The following table holds results for 11 point defects in crystals that contain sulfur, namely their maximum gap near the Fermi level and maximum atomic spin moment. These were computed with mBJ in VASP 6.6.1. Before these calculations, the structures had been relaxed with a different method, r2SCAN.

| crystal | crystal structure | defect | max. gap near the Fermi level (eV) | max. spin moment of an atom (μB) |
|---|---|---|---|---|
| CdS | rock salt | Au-doped, cell of 32 atoms | 0.491 | 0.31 |
| AgGaS2 | I-42d | 25% Pt | 0.568 | 0.58 |
| InAgS2 | I-42d | In-on-Ag antisite, cell of 32 atoms | 0.903 | 0.00 |
| NaCrS2 | R-3m | S vacancy, cell of 27 atoms | 1.309 | 2.85 |
| ZnGa2S4 | I-4 | Sb-doped, cell of 35 atoms | 1.343 | 0.29 |
| AlAgS2 | I-42d | Pb-doped, cell of 32 atoms | 1.931 | 0.16 |
| ZnAlGaS4 | I-4 | Bi-doped, cell of 35 atoms | 2.054 | 0.48 |
| AlPS4 | I-4 | Al-on-P antisite, cell of 30 atoms | 2.211 | 0.34 |
| Be4Se3S | P-43m | Be vacancy, cell of 63 atoms | 3.050 | 0.36 |
| BeS | zinc blende | 3.7% As | 3.194 | 0.32 |
| ZnS | wurtzite | P-doped, cell of 36 atoms | 3.277 | 0.28 |

The values in the table do not show any clear tendency linking the maximum atomic spin moment with the maximum gap near the Fermi level. Looking at the maximum atomic spin moment column, the S vacancy in NaCrS2 comes out on top with 2.85 μB and the In-on-Ag antisite in InAgS2 at the bottom with 0.00 μB.